### The change in volume per atom and distance to the site's neighbours of point defects in crystals that contain niobium, as calculated

Below, the change in volume per atom and distance to the site's neighbours are listed for 9 point defects in crystals that contain niobium. These values were obtained from calculations with SevenNet-l3i5 in SevenNet.

| crystal | crystal structure | defect | change in volume (%) | mean distance to neighbours (Å) |
|---|---|---|---|---|
| Ta3Nb3Ru2C4 | P-3m1 | 25% Ge | 0.91 | 2.97 |
| Nb3AsP2 | C2 | Te-doped, cell of 36 atoms | 1.78 | 2.70 |
| NbSnS2 | P6_3/mmc | Mn-doped, cell of 32 atoms | -1.98 | 2.61 |
| NbMoN2 | Imm2 | 25% S | 9.90 | 2.49 |
| Nb5Si3 | P6_3/mcm | As-doped, cell of 32 atoms | 0.66 | 2.84 |
| ZrNbO4 | P-4m2 | P-doped, cell of 24 atoms | 6.99 | 2.47 |
| Ti3NbSi8 | Cm | Mn-doped, cell of 24 atoms | -2.07 | 2.57 |
| NbCo3 | P4/mmm | 4.17% Pt, −2% biaxial strain in the (001) plane | 0.80 | 2.63 |
| LiNbO3 | R3c | Ta-doped, cell of 40 atoms | -0.24 | 2.02 |

The distance to the site's neighbours is largest for Ta3Nb3Ru2C4 with 25% Ge (2.97 Å) and smallest for Ta-doped LiNbO3 (2.02 Å). No clear tendency is found when the change in volume per atom is compared with the distance to the site's neighbours in this set.